This memo covers 7 crystals that contain aluminium. Their estimated Vickers hardness, elastic constant C11, c-axis lattice thermal conductivity at 300 K and Poisson's ratio were calculated with the unnamed code using PBEsol, and the results are tabulated below.

```
crystal      structure  estimated Vickers hardness (GPa)  C11 (GPa)  c-axis lattice thermal conductivity at 300 K (W/(m K))  Poisson's ratio
Al2Ga4Sb3P3       P3m1                                 5        113                                                    7.75            0.261
AlGaIn2Sb4         R3m                                 4         81                                                    8.98            0.284
AlGa5As2P4        P3m1                                 7        139                                                   13.12            0.238
Al6SbAs4P         P3m1                                 6        124                                                   15.27            0.277
AlGa4As2P3         R3m                                 7        151                                                   18.66            0.249
AlGaSbP           P3m1                                 6        122                                                   19.84            0.266
AlGa4P5            R3m                                 8        163                                                   39.27            0.249
```

For Poisson's ratio, the extremes are AlGaIn2Sb4 at 0.284 and AlGa5As2P4 at 0.238, the former being the highest and the latter the lowest in the table. Broadly, Poisson's ratio and estimated Vickers hardness move in opposite directions: where the Poisson's ratio is higher, the estimated Vickers hardness is usually lower. This does not hold for every pair. Al6SbAs4P has the higher Poisson's ratio (0.277 against 0.261 for Al2Ga4Sb3P3), yet its estimated Vickers hardness is higher: 6 GPa against 5 GPa.